### Selected crystals of space group Pmm2: calculated formation energy and bulk modulus

The 6 crystals of space group Pmm2 below are listed with their formation energy and bulk modulus, computed by PBE in GPAW.

```
crystal,formation energy (eV/atom),bulk modulus (GPa)
SiGe,0.03,75.0
In4SbAsP2,-0.19,48.7
AlInSbP,-0.23,54.8
Ga4As3P,-0.36,66.7
BaSrTiPbO6,-2.36,95.5
BaCaZr2O6,-3.24,126.9
```

SiGe has the highest formation energy in the table, 0.03 eV/atom. The lowest is that of BaCaZr2O6, -3.24 eV/atom. A higher bulk modulus mostly goes with a lower formation energy in these crystals. The trend does not hold for SiGe relative to AlInSbP: bulk modulus 75.0 GPa against 54.8 GPa, formation energy 0.03 eV/atom against -0.23 eV/atom. The crystal with the higher bulk modulus thus has the higher formation energy. Within the table, the 3 crystals that contain phosphorus show a mean formation energy of -0.26 eV/atom, compared with -1.86 eV/atom for those that do not.